For 6 crystals of two elements the calculated volume per atom, density of states near the Fermi level and density are given below. The calculations used WC and were run in GPAW.

```
crystal    structure  volume per atom (Å³)  DOS within 0.2 eV of the Fermi level (states/eV per atom)  density (g/cm³)
LiSb          P4/mmm                  21.2                                                      0.295             5.04
WSe3       ReO3 type                  29.4                                                      0.703             5.95
YIr2     cubic Laves                  17.6                                                      0.603            14.88
FeNi          P4/mmm                  10.9                                                      0.647             8.73
ZrMo2    cubic Laves                  17.9                                                      0.561             8.77
SiSn           P-6m2                  26.4                                                      0.290             4.61
```

Crystals with a larger volume per atom tend to have a lower density, though not in every case. WSe3 and LiSb go against this tendency. WSe3 has the larger volume per atom (29.4 Å³ against 21.2 Å³), yet its density is higher (5.95 g/cm³ against 5.04 g/cm³). The higher density of WSe3 compared with LiSb is explained by atomic mass alone. Its atoms weigh 105.19 u on average, against 64.35 u for LiSb, and this outweighs its larger volume per atom, because density is mean atomic mass over volume per atom. YIr2 and ZrMo2 have nearly the same volume per atom (17.6 Å³ and 17.9 Å³), but their densities differ clearly, 14.88 g/cm³ against 8.77 g/cm³.